The table lists 18 crystals that contain germanium together with their volume per atom and density, as calculated with PBE in CP2K 2026.2. The mean atomic mass is given by the formula of each crystal and is not an output of the calculations.

```
crystal          structure  mean atomic mass (u)  volume per atom (Å³)  density (g/cm³)
SiGeO4              P2_1/c                    27                  8.93              5.1
ZrTiGe2O8            I-4m2                    34                 11.54              4.9
Si3Ge3N8               P-6                    30                 11.67              4.2
Zr2HfGeO8             P2/m                    47                 12.23              6.4
ZrHfTiGeO8              P2                    43                 12.87              5.6
Ru2SiGe             Pmn2_1                    76                 14.44              8.7
ZrHfCo4Ge4            Cmmm                    80                 14.71              9.0
TiNiSi2Ge2              C2                    51                 15.00              5.7
TiNiGe        half-Heusler                    60                 15.22              6.5
V2WGe6                C222                    80                 15.23              8.7
TiSiGe                Fdd2                    50                 15.23              5.4
GeO2              P4_32_12                    35                 15.50              3.7
TiNbGe2               Cmmm                    72                 16.82              7.1
TaGaGeC                R3m                    84                 17.36              8.0
TaSi2Ge2PbC2            P2                    77                 18.68              6.8
Si2Ge5Sn               R3m                    67                 24.60              4.5
ScInGe        half-Heusler                    77                 25.35              5.1
Ge2Sn2Te3Se             Cm                   106                 30.70              5.7
```

The density ranges from 3.7 g/cm³ for GeO2 up to 9.0 g/cm³ for ZrHfCo4Ge4. On the whole, the mean atomic mass follows the density upward, although some crystals may not fit the trend. A case that breaks the pattern is Ru2SiGe next to Ge2Sn2Te3Se. Its density is higher, 8.7 g/cm³ compared with 5.7 g/cm³, and still its mean atomic mass is lower, 76 u compared with 106 u. Ge2Sn2Te3Se ends up less dense than Ru2SiGe despite its heavier atoms, because its volume per atom is 30.70 Å³ while that of Ru2SiGe is 14.44 Å³. The extra room per atom is enough to account for it. ScInGe and Zr2HfGeO8 break the tendency too, since Zr2HfGeO8 reaches the higher density (6.4 g/cm³ against 5.1 g/cm³) but ends up with the lower mean atomic mass (47 u against 77 u). The lower density of ScInGe comes entirely from how much space its atoms need. Its volume per atom is 25.35 Å³, against 12.23 Å³ for Zr2HfGeO8, which outweighs the heavier atoms of ScInGe. With a density of 5.6 g/cm³ for ZrHfTiGeO8 and 5.7 g/cm³ for Ge2Sn2Te3Se, the two are close, yet the mean atomic mass is 43 u for ZrHfTiGeO8 and 106 u for Ge2Sn2Te3Se.

With PBE, volumes usually come out slightly large, so the densities here are likely a bit low.